### Crystals of space group P3m1 that contain nitrogen: lattice parameter a and formation energy

Below are 10 crystals of space group P3m1 that contain nitrogen with their lattice parameter a and formation energy. I computed every value in UPET at the PET-OMat-S+D3(BJ) level.

```
crystal     a (Å)  formation energy (eV/atom)
MgSnN2     3.4250                      -0.411
GaAl3N4    3.1289                      -1.317
Y3Sc2InN6  3.3390                      -1.620
YAlN2      3.4440                      -1.374
AlGa2N3    3.1653                      -0.924
ScGaInN3   3.1759                      -0.686
AlAsN2     3.0837                      -0.289
MgGeN2     3.2106                      -0.536
MgSiN2     3.0802                      -1.005
Al3As2N    3.6948                      -0.408
```

Of all the crystals here, AlAsN2 has the highest formation energy (-0.289 eV/atom) and Y3Sc2InN6 the lowest formation energy (-1.620 eV/atom). Knowing the formation energy of a crystal in this table tells little about its lattice parameter a. Along MgSiN2 -1.005 eV/atom, MgGeN2 -0.536 eV/atom, MgSnN2 -0.411 eV/atom, only one element changes, down a group, and each step raises the formation energy.